Calculated values of minimum direct gap and effective electron mass for crystals of space group R32

For 13 crystals of space group R32, we calculated the minimum direct gap and effective electron mass with PBEsol, using VASP 6.6.1. The results are given below.

| crystal | minimum direct gap (eV) | electron mass (mₑ) |
|---|---|---|
| LiTa2CuO6 | 0.9 | 0.61 |
| YGaO3 | 3.3 | 0.36 |
| BaSc2B2O7 | 4.3 | 0.63 |
| Sc5BN6 | 2.0 | 0.96 |
| SrLa2TiO6 | 2.2 | 0.97 |
| YTlO3 | 1.4 | 0.26 |
| LaYAl2S6 | 1.3 | 0.78 |
| LiNb2AgO6 | 1.3 | 0.59 |
| YGa2InO6 | 2.0 | 0.25 |
| CaSc2ZrO6 | 3.1 | 0.71 |
| BaSc2ZrO6 | 3.0 | 0.66 |
| LaYAl2Se6 | 0.7 | 0.78 |
| YInO3 | 2.8 | 0.32 |

In this table, the effective electron mass and the minimum direct gap vary largely independently of each other. SrLa2TiO6 has the largest effective electron mass in the table, and YGa2InO6 has the smallest effective electron mass.